The table below lists the change in volume per atom and distance to the site's neighbours of 7 point defects in crystals that contain niobium, all of which I calculated with PBE+D3(BJ) in VASP 6.6.1.

```
crystal    crystal structure                      defect  change in volume (%)  mean distance to neighbours (Å)
NbMo3Se8                Pmm2   S-doped, cell of 24 atoms                  -0.7                             2.41
NbWS4                  P-6m2                     6.25% P                  -0.5                             2.43
NbMoSe2S2               P3m1  As-doped, cell of 24 atoms                  -0.6                             2.57
NbWSe2S2               P-6m2                    12.5% Br                   0.4                             2.64
TaNbSe2S2               P3m1                    8.33% Br                   0.6                             2.65
Nb2TeSe3                P3m1                    8.33% Bi                   1.1                             2.96
NbMoS4                 P-6m2                      25% Bi                   8.0                             3.00
```

At the top of the range for distance to the site's neighbours is NbMoS4 with 25% Bi with 3.00 Å, and at the bottom is S-doped NbMo3Se8 with 2.41 Å. As far as I can see, the distance to the site's neighbours tends to be larger where the change in volume per atom is larger, with some exceptions. I noticed at least one case that does not fit. With -0.5 %, the change in volume per atom of NbWS4 with 6.25% P is larger than the -0.6 % of As-doped NbMoSe2S2, but the distance to the site's neighbours of NbWS4 with 6.25% P is smaller, at 2.43 Å against 2.57 Å.